**Elastic constant C11, Debye temperature and elastic constant C33 for a set of crystals of space group R3m that contain tin**

Here are the elastic constant C11, Debye temperature and elastic constant C33 I calculated for 13 crystals of space group R3m that contain tin, using PET-MAD-S 1.6 as implemented in UPET 0.3.1.

| crystal | C11 (GPa) | elastic Debye temperature (K) | C33 (GPa) |
|---|---|---|---|
| HgSnBi2 | 58.9 | 104.0 | 50 |
| Sn4Te3SeS4 | 62.0 | 194.3 | 61 |
| GeSnPb2 | 64.0 | 151.2 | 70 |
| In2AuSn2Sb | 64.6 | 147.4 | 89 |
| Ge3SnPb4 | 67.7 | 156.3 | 71 |
| GeSnTeSe | 68.7 | 191.5 | 24 |
| AgAuSn | 79.0 | 143.0 | 136 |
| Ge4Sn2Pb3C | 85.1 | 200.3 | 98 |
| Si4GeSn5 | 88.3 | 260.9 | 114 |
| Si2GeSn2 | 102.5 | 283.9 | 113 |
| Si3Ge4Sn2C | 102.5 | 305.6 | 164 |
| CuAgSn | 102.8 | 213.8 | 149 |
| Si12Ge3Sn | 150.1 | 459.1 | 165 |

The highest Debye temperature belongs to Si12Ge3Sn and the lowest Debye temperature belongs to HgSnBi2, with values of 459.1 K and 104.0 K. The Debye temperature follows the elastic constant C11 fairly well, in the sense that crystals whose elastic constant C11 is higher mostly have a higher Debye temperature too. AgAuSn and Sn4Te3SeS4 go against the trend. With an elastic constant C11 of 79.0 GPa, AgAuSn lies above Sn4Te3SeS4 at 62.0 GPa, while its Debye temperature is lower, at 143.0 K against 194.3 K. Among the crystals that contain silicon, of which there are 4, the mean Debye temperature comes to 327.4 K. The other crystals have a mean of 166.9 K.